### Volume per atom and density for a set of crystals of two elements

Calculated with r2SCAN+D4 in VASP, the volume per atom and density of 15 crystals of two elements are summarized in the following table. From the formula alone, the mean atomic mass is fixed, so it is not a computed result.

| crystal | structure | mean atomic mass (u) | volume per atom (Å³) | density (g/cm³) |
|---|---|---|---|---|
| TiAl3 | I4/mmm | 32.2 | 15.49 | 3.45 |
| CoO | rock salt | 37.5 | 9.27 | 6.71 |
| ZrC | rock salt | 51.6 | 13.02 | 6.58 |
| SiSe | WC type | 53.5 | 19.98 | 4.45 |
| Li3Pb | Fm-3m | 57.0 | 18.19 | 5.20 |
| HfO2 | fluorite | 70.2 | 10.56 | 11.03 |
| CdS | rock salt | 72.2 | 20.16 | 5.95 |
| LiW | Fd-3m | 95.4 | 14.70 | 10.78 |
| CdSe | wurtzite | 95.7 | 28.62 | 5.55 |
| SnSe | rock salt | 98.8 | 26.69 | 6.15 |
| AgRh | WC type | 105.4 | 15.26 | 11.47 |
| YTe | rock salt | 108.3 | 29.03 | 6.19 |
| PtSe2 | CdI2 type | 117.7 | 21.22 | 9.21 |
| SnTe | rock salt | 123.2 | 31.99 | 6.39 |
| HgTe | Cmcm | 164.1 | 28.89 | 9.43 |

Across the table, volume per atom and mean atomic mass broadly rise together. For TiAl3 and HfO2, the trend does not hold: the volume per atom is 15.49 Å³ for TiAl3 and 10.56 Å³ for HfO2, whereas the mean atomic mass is 32.2 u and 70.2 u, respectively, so the mean atomic mass of TiAl3 is lower. Of all entries, SnTe has the largest volume per atom (31.99 Å³) and CoO the smallest (9.27 Å³).